Calculated net spin moment per atom and work function of films with (100) faces

The net spin moment per atom and work function of 9 films with (100) faces in this table come from optB88-vdW calculations in SIESTA 5.4.2. All geometries come from an earlier relaxation with PBEsol.

| crystal | crystal structure | film | net moment per atom (μB) | work function (eV) |
|---|---|---|---|---|
| TiCrO4(100) | Cmmm | 6.4 Å | 0.333 | 6.3 |
| Co4NiPt2(100) | C2/m | 4.2 Å | 1.301 | 4.9 |
| CoRuSi2(100) | P2_1 | 4.6 Å | 0.000 | 4.7 |
| CoPdGe(100) | P4/nmm | 8.9 Å | 0.223 | 4.7 |
| ZrFe2Si2(100) | I4/mmm | 7.6 Å | 0.227 | 4.5 |
| CoPd(100) | Pmmn | 7.9 Å | 1.099 | 4.5 |
| CoNiCu(100) | Imm2 | 6.2 Å | 0.779 | 4.3 |
| LaYFe2Si2(100) | – | 8 Å, Y at the surface | 0.367 | 3.1 |
| Ti2V2CN(100) | C2/m | 6.8 Å | 0.141 | 3.0 |

The net spin moment per atom is largest for Co4NiPt2(100), at 1.301 μB, and smallest for CoRuSi2(100), at 0.000 μB. The net spin moment per atom does not follow the work function in any clear way here. Averaged over the 3 crystals that contain silicon, the net spin moment per atom is 0.198 μB. The remaining crystals average 0.646 μB.